Gap between filled and empty levels, distance to the site's neighbours and change in volume per atom across point defects in crystals that contain oxygen

For 12 point defects in crystals that contain oxygen, the table gives gap between filled and empty levels, distance to the site's neighbours and change in volume per atom. Everything in it was computed with HSE06 in the unnamed code.

```
crystal   crystal structure                      defect  gap between filled and empty levels (eV)  mean distance to neighbours (Å)  change in volume (%)
InGaZnO4                R3m  Sn-doped, cell of 28 atoms                                      1.12                             2.22                 3.897
ZnO                wurtzite  Au-doped, cell of 36 atoms                                      1.21                             2.22                 1.563
HfNb3O6                 R-3  Se-doped, cell of 40 atoms                                      1.86                             2.54                 2.497
MgWO4                  P2/c   P-doped, cell of 24 atoms                                      1.89                             1.72                12.865
AlAgO2               Pna2_1   S-doped, cell of 32 atoms                                      1.89                             2.25                 3.691
ZrO2                 P2_1/c  Au-doped, cell of 24 atoms                                      1.93                             2.22                 0.343
LiNbO2             P6_3/mmc                    2.78% Se                                      2.37                             2.38                 2.430
MoBi6O12                R-3                     8.33% S                                      2.72                             2.69                10.291
Al4Bi2O9               Pbam  Sb-doped, cell of 30 atoms                                      4.01                             2.10                -0.531
BaWO4                I4_1/a                    6.25% Se                                      4.28                             2.31                 6.692
YGaO3                P6_3cm  Al-doped, cell of 30 atoms                                      4.86                             1.90                -0.866
Li2O           antifluorite   K-doped, cell of 48 atoms                                      6.66                             2.34                 6.509
```

Of all the crystals listed, K-doped Li2O has the largest gap between filled and empty levels and Sn-doped InGaZnO4 the smallest gap between filled and empty levels: 6.66 eV and 1.12 eV, respectively. The distance to the site's neighbours and the gap between filled and empty levels don't appear to be related in any obvious way here.